Maximum shift of a host atom, outward shift of the neighbours and maximum atomic spin moment for a set of point defects in crystals that contain sulfur

For 6 point defects in crystals that contain sulfur, we calculated maximum shift of a host atom, outward shift of the neighbours and maximum atomic spin moment with r2SCAN+D3(BJ), using VASP. The results are given in the following table.

```
crystal	crystal structure	defect	max. shift of a host atom (Å)	mean outward shift of neighbours (Å)	max. spin moment of an atom (μB)
Ga4TeSe2S	P3m1	S-on-Ga antisite (site 3 of 4), cell of 32 atoms	0.83	0.21	0.325
Ga2SeS	R3m	Se-on-Ga antisite (next to 1 Ga and 3 Se), cell of 28 atoms	0.47	0.19	0.594
Hf2TiS6	C2/m	S vacancy (next to 1 Hf and 2 Ti), cell of 26 atoms	0.36	0.34	0.619
Mo4Se7S	P3m1	Se-on-Mo antisite (site 1 of 4), cell of 36 atoms	0.20	0.16	0.033
BiSBr	Pnma	S-on-Br antisite, cell of 24 atoms	0.09	-0.06	0.493
VMoSe2S2	P-6m2	V-on-Mo antisite, cell of 24 atoms	0.05	-0.05	1.040
```

Of all entries, the V-on-Mo antisite in VMoSe2S2 shows the smallest maximum shift of a host atom, 0.05 Å, and the S-on-Ga antisite in Ga4TeSe2S the largest, 0.83 Å. The maximum shift of a host atom and the outward shift of the neighbours tend to rise together: a larger maximum shift of a host atom usually comes with a larger outward shift of the neighbours. An exception is found in the S-on-Ga antisite in Ga4TeSe2S and the S vacancy in Hf2TiS6. The maximum shift of a host atom is 0.83 Å for the S-on-Ga antisite in Ga4TeSe2S and 0.36 Å for the S vacancy in Hf2TiS6, so the S-on-Ga antisite in Ga4TeSe2S has the larger maximum shift of a host atom, while its outward shift of the neighbours, 0.21 Å, is smaller than that of the S vacancy in Hf2TiS6, 0.34 Å.